The table lists 9 hydrogen interstitials in crystals that contain nitrogen. For each crystal it gives the defect formation energy, maximum shift of a host atom, gap between filled and empty levels and maximum atomic spin moment. All values were calculated with PBE in VASP.

```
crystal,crystal structure,defect,defect formation energy (eV),max. shift of a host atom (Å),gap between filled and empty levels (eV),max. spin moment of an atom (μB)
BN,wurtzite,"H interstitial, cell of 37 atoms",5.3,0.4,1.11,0.34
AlN,wurtzite,"H interstitial, cell of 49 atoms",3.8,0.5,0.30,0.18
Al2GaN3,Cm,"H interstitial, cell of 25 atoms",3.4,0.4,0.00,0.23
GaAl3N4,Pmc2_1,"H interstitial, cell of 33 atoms",3.2,0.5,0.00,0.26
Al5GaN6,R3,"H interstitial, cell of 49 atoms",3.2,0.5,0.21,0.26
Si2CN4,Aea2,"H interstitial, cell of 29 atoms",2.7,0.3,0.64,0.29
YSc2Al2N5,C2/m,"H interstitial, cell of 31 atoms",2.3,0.2,0.00,0.11
Ge3Sn3N8,P-6,"H interstitial, cell of 29 atoms",2.3,0.0,0.44,0.35
Si3GeSn2N8,Pm,"H interstitial, cell of 29 atoms",0.4,0.5,0.00,0.14
```

The largest maximum atomic spin moment belongs to the H interstitial in Ge3Sn3N8, with 0.35 μB. The smallest belongs to the H interstitial in YSc2Al2N5, with 0.11 μB. Crystals with a larger gap between filled and empty levels mostly have a larger maximum atomic spin moment as well. This is a tendency, not a strict rule. An exception: the H interstitial in AlN has a gap between filled and empty levels of 0.30 eV, above the 0.00 eV of the H interstitial in GaAl3N4. Its maximum atomic spin moment, 0.18 μB, is smaller than the 0.26 μB of the H interstitial in GaAl3N4. The mean maximum atomic spin moment is 0.21 μB for the 5 crystals that contain aluminium. It is 0.28 μB for the others.

Defects are taken as neutral. The reference for exchanged atoms is the pure elements.